For 11 films with (11-20) faces, the table gives the work function, density of states near the Fermi level and maximum atomic spin moment as calculated with PBE in SIESTA. Before the calculations, each structure was relaxed with PBEsol.

| crystal | crystal structure | film | work function (eV) | DOS within 0.2 eV of the Fermi level (states/eV per atom) | max. spin moment of an atom (μB) |
|---|---|---|---|---|---|
| Cr3Te2Se(11-20) | P-6m2 | 7.6 Å | 4.2 | 0.4 | 4.24 |
| MnSb(11-20) | NiAs type | 4.0 Å | 4.4 | 0.6 | 3.16 |
| FePd(11-20) | R-3m | 6.7 Å | 4.1 | 0.9 | 3.14 |
| FeNi(11-20) | R-3m | 4.9 Å | 3.8 | 1.0 | 3.01 |
| Sc2V(11-20) | P-6m2 | 9.4 Å | 3.0 | 1.1 | 2.77 |
| CoRh(11-20) | WC type | 7.8 Å | 4.1 | 1.4 | 2.09 |
| CoPt(11-20) | WC type | 9.4 Å | 4.5 | 1.2 | 2.04 |
| CoAg(11-20) | WC type | 4.0 Å | 4.2 | 1.0 | 1.96 |
| AlCo(11-20) | WC type | 6.8 Å | 4.0 | 0.9 | 1.16 |
| Co3Ge2(11-20) | P-6m2 | 3.9 Å | 4.6 | 1.2 | 1.09 |
| NiPd(11-20) | R-3m | 6.6 Å | 4.3 | 1.6 | 0.91 |

- NiPd(11-20) has the highest density of states near the Fermi level in the table (1.6 states/eV per atom), and Cr3Te2Se(11-20) has the lowest density of states near the Fermi level (0.4 states/eV per atom).
- In general, the density of states near the Fermi level is lower for crystals whose maximum atomic spin moment is larger.
- Against this tendency, Sc2V(11-20) has a larger maximum atomic spin moment than AlCo(11-20) (2.77 μB and 1.16 μB) and still a higher density of states near the Fermi level (1.1 states/eV per atom and 0.9 states/eV per atom).
- Likewise, CoRh(11-20) has a larger maximum atomic spin moment than CoAg(11-20) (2.09 μB vs. 1.96 μB) but a higher density of states near the Fermi level (1.4 states/eV per atom vs. 1.0 states/eV per atom).